Density, formation energy and volume per atom of crystals of two elements

The following table gives density, formation energy and volume per atom for 10 crystals of two elements, as calculated by the unnamed code at the r2SCAN level. The column for mean atomic mass is computed from the formula alone.

```
crystal           density (g/cm³)  mean atomic mass (u)  formation energy (eV/atom)  volume per atom (Å³)
InAg (P3m1)                 8.775                 111.3                       0.049                 21.07
AlSe (rock salt)            4.377                  53.0                      −0.445                 20.10
GeB4 (R-3m)                 3.967                  23.2                       0.335                  9.70
Na9Ga4 (Cmcm)               2.401                  37.4                      −0.032                 25.84
RhSb2 (P2_1/c)              8.651                 115.5                      −0.502                 22.17
AgSn (R-3m)                 8.620                 113.3                       0.129                 21.82
SiC2 (P3m1)                 3.244                  17.4                       0.209                  8.89
BAs (rock salt)             5.846                  42.9                       0.922                 12.18
PbBi (P4/mmm)              10.901                 208.1                       0.086                 31.70
RhSi (Pnma)                 7.967                  65.5                      −0.847                 13.65
```

Density and mean atomic mass tend to rise together across the table. One exception: density is 8.775 g/cm³ for InAg and 8.651 g/cm³ for RhSb2, while mean atomic mass is 111.3 u for InAg and 115.5 u for RhSb2, so the mean atomic mass of InAg is lower despite its higher density. Among the crystals listed, density is highest for PbBi and lowest for Na9Ga4, with 10.901 g/cm³ and 2.401 g/cm³ respectively.